Listed below are the elastic constant C33 and Poisson's ratio of 14 crystals that contain potassium. The numbers come from calculations with PET-MAD-S 1.6 as the method and UPET as the code.

```
crystal    structure  C33 (GPa)  Poisson's ratio
KScTe2          R-3m      46.33             0.12
K2Be2SbAs      P-6m2      57.04             0.20
K2Na3F5       I4/mmm      92.17             0.26
KSr2AsI2       P-6m2      45.06             0.29
K2PtF4        P4/mmm      38.43             0.29
K2Ag2TeSe       P4mm      43.90             0.29
K2Cd2SbP        P3m1      30.76             0.29
K6HgTe4       P6_3mc      14.53             0.30
K6MgTe4       P6_3mc      16.41             0.31
KTiPBr2        P-6m2      78.40             0.36
KZrPBr2        P-6m2      66.30             0.37
K6NbVSe8          R3      29.10             0.37
K6NbPSe8          R3      27.82             0.37
KHfPBr2        P-6m2      66.35             0.38
```

The highest elastic constant C33 in this set belongs to K2Na3F5 (92.17 GPa) and the lowest to K6HgTe4 (14.53 GPa). Between the Poisson's ratio and the elastic constant C33, no consistent trend can be seen here.